### Distance to the site's neighbours, substitution energy and density of states near the Fermi level of silver-doped crystals

The table lists the distance to the site's neighbours, substitution energy and density of states near the Fermi level of 8 silver-doped crystals. All values were calculated with PBEsol in the unnamed code.

```
crystal,crystal structure,defect,mean distance to neighbours (Å),substitution energy (eV),DOS within 0.4 eV of the Fermi level (states/eV per atom)
In2CuAu3,P4mm,"Ag-doped, cell of 24 atoms",2.85,0.33,0.308
VPt3,Cu3Au type,"Ag-doped, cell of 32 atoms",2.76,1.14,0.988
Ir3W,P6_3/mmc,"Ag-doped, cell of 24 atoms",2.76,2.20,0.586
Cu3Pd,Cu3Au type,"Ag-doped, cell of 32 atoms",2.61,0.55,0.340
RuSi,CsCl type,"Ag-doped, cell of 32 atoms",2.60,3.71,0.277
CuPt7,Fm-3m,"Ag-doped, cell of 32 atoms",2.79,0.47,1.170
LaCd2Ru2B,P4/mmm,"Ag-doped, cell of 24 atoms",2.24,0.26,0.553
Au2PdSn3,R-3c,"Ag-doped, cell of 24 atoms",2.85,1.03,0.358
```

The density of states near the Fermi level does not follow the substitution energy in any consistent way here. Crystals that contain copper, 3 in all, average 0.45 eV in substitution energy, against 1.67 eV for the rest. These energies are for neutral defects. The pure elements serve as the source and sink of atoms.